# The ionisation energy, surface energy, mean nearest-neighbour distance and electron affinity of films that contain nitrogen as calculated

Here we gather the calculated ionisation energy, surface energy, mean nearest-neighbour distance and electron affinity of 10 films that contain nitrogen. Every value was obtained with PBEsol using VASP 6.6.1.

| crystal | crystal structure | film | ionisation energy (eV) | surface energy (J/m²) | mean nearest-neighbour distance (Å) | electron affinity (eV) |
|---|---|---|---|---|---|---|
| Sr4MgZnN4(100) | Cmmm | 5.4 Å | 2.936 | 0.5 | 2.15 | 2.719 |
| AlGa2N3(010) | Immm | 4.2 Å | 4.648 | 1.2 | 2.05 | 3.232 |
| LuN(001) | rock salt | 11.7 Å | 3.362 | 1.3 | 2.29 | 3.282 |
| Sc3AlIn2N6(100) | C2/m | 9.5 Å | 4.089 | 2.0 | 2.13 | 3.625 |
| AlBN2(11-20) | R3m | 4.3 Å | 4.818 | 1.8 | 1.57 | 3.832 |
| Ga2AsN(100) | Pmn2_1 | 5.4 Å | 5.237 | 0.8 | 2.04 | 4.315 |
| AlGaInN3(001) | P2_1 | 9.8 Å | 6.151 | 2.0 | 1.90 | 4.538 |
| GaInN2(11-20) | P3m1 | 8.4 Å | 5.437 | 1.4 | 1.96 | 4.706 |
| B2PN(11-20) | R3m | 7.2 Å | 5.018 | 0.7 | 1.63 | 4.923 |
| AlB2N3(100) | I-4m2 | 4.1 Å | 5.299 | 2.6 | 1.58 | 5.272 |

AlGaInN3(001) stands out with an ionisation energy of 6.151 eV, the highest in the table, while the ionisation energy of Sr4MgZnN4(100), at 2.936 eV, is the lowest. A general trend links the two properties, in that a larger electron affinity usually comes with a higher ionisation energy. B2PN(11-20) and AlGaInN3(001) run against this tendency. B2PN(11-20) has the larger electron affinity (4.923 eV against 4.538 eV), while its ionisation energy of 5.018 eV is lower than the 6.151 eV of AlGaInN3(001). Grouping the table in two, the 4 crystals that contain gallium reach a mean ionisation energy of 5.368 eV, and the other crystals one of 4.254 eV.